Below are the maximum lasting d-shell moment, Sommerfeld coefficient and quasiparticle mass enhancement of 9 crystals of three elements, as calculated using PBEsol+DMFT in w2dynamics 1.1.5 on the bands of Quantum ESPRESSO 7.5. Before these calculations, all structures had been relaxed using r2SCAN. The DMFT results are for the paramagnetic state at 600 K. The mean atomic mass is derived from the formula, not from the calculations.

```
crystal      structure  max. lasting moment of a d shell (μB)  mean atomic mass (u)  Sommerfeld coefficient γ (mJ/(K²·mol of atoms))  mass enhancement
Ca3V2O7         I4/mmm                                  0.393                    28                                            1.185             1.624
Al3Co2Ag        P4/mmm                                  0.207                    51                                            1.760             1.370
TiAl2W5          P-4m2                                  0.101                   128                                            1.223             1.035
TiTaSi4           Amm2                                  0.086                    57                                            1.129             1.049
NbAl5Rh4        P4/mmm                                  0.076                    64                                            0.746             1.082
NiSnSb    half-Heusler                                  0.062                   100                                            1.605             1.138
ZrInNi2       P6_3/mmc                                  0.060                    81                                            1.804             1.195
TaNbC2           P-6m2                                  0.051                    74                                            0.872             1.028
ZrTi3C4           Cmmm                                  0.000                    35                                            0.368             1.032
```

On the whole, crystals with a larger maximum lasting d-shell moment also have a larger quasiparticle mass enhancement. This does not hold for every pair. TiAl2W5 has the larger maximum lasting d-shell moment (0.101 μB against 0.060 μB for ZrInNi2), yet its quasiparticle mass enhancement is smaller: 1.035 against 1.195. Ca3V2O7 shows the largest quasiparticle mass enhancement in the table, at 1.624, whilst TaNbC2 shows the smallest, at 1.028. The 3 crystals that contain titanium have a mean quasiparticle mass enhancement of 1.039, against 1.240 for the remainder.